For 9 crystals that contain lithium, the volume per atom and density were calculated with PBE using VASP, and the results are collected below. The mean atomic mass was obtained from the formula of each crystal, not calculated.

```
crystal,mean atomic mass (u),volume per atom (Å³),density (g/cm³)
Li2H7 (C2/m),2.33,6.5,0.6
Li2B3 (P-3m1),9.26,8.3,1.8
Li4C (P4/nmm),7.95,13.4,1.0
Li3B2 (P6/mmm),8.49,13.5,1.0
LiNbP2 (P-6m2),40.45,15.4,4.3
LiLuC (P4/mmm),64.64,16.5,6.5
Li7Sb (C2/m),21.29,17.7,2.0
NaLi2 (P-6m2),12.29,25.7,0.8
LiY3 (I4/mmm),68.41,29.8,3.8
```

The volume per atom is largest for LiY3, at 29.8 Å³, and smallest for Li2H7, at 6.5 Å³. The mean atomic mass is usually higher where the volume per atom is larger. The trend does not hold for NaLi2 and LiNbP2, among others: NaLi2 has the larger volume per atom of the two (25.7 Å³ against 15.4 Å³) but a lower mean atomic mass (12.29 u against 40.45 u).